For 13 point defects in crystals that contain molybdenum we calculated the change in volume per atom and distance to the site's neighbours with MACE-MPA-0 in MACE 0.3.16, and the table collects those values.

```
crystal   crystal structure                      defect  change in volume (%)  mean distance to neighbours (Å)
CoRu2Mo              P4/mmm                      25% Ti                -0.077                           2.6786
Zr4MoC5                R-3m   W-doped, cell of 30 atoms                -1.368                           2.2571
Nb2W3Mo2               Fmm2                    12.5% Ta                 0.502                           2.7717
WMo2C3                P-6m2                    12.5% Nb                 1.089                           2.2360
AlRu2Mo             Heusler  Si-doped, cell of 32 atoms                -0.228                           2.5571
TiMo              CsCl type   V-doped, cell of 32 atoms                -0.299                           2.7516
MoSiGe                 Cmcm                     8.33% W                -0.074                           2.6810
WMoB4                   R3m                     6.25% C                -1.281                           1.6966
HfMoCN                 P3m1  Ti-doped, cell of 36 atoms                -1.120                           2.2636
AlMo3                 Pm-3n                      25% Mn                -0.826                           2.7306
ZrMo2           cubic Laves                     6.25% W                 0.160                           2.6966
GaMo2C             P6_3/mmc  Si-doped, cell of 32 atoms                -1.237                           2.8514
Nb3Mo13               Pm-3m  Ti-doped, cell of 32 atoms                 0.159                           2.7645
```

So here the distance to the site's neighbours doesn't follow the change in volume per atom in any obvious way. Take the 3 crystals that contain tungsten. Their mean distance to the site's neighbours is 2.2348 Å. For the remaining crystals it's 2.6232 Å. For distance to the site's neighbours, the two ends are Si-doped GaMo2C at 2.8514 Å and WMoB4 with 6.25% C at 1.6966 Å.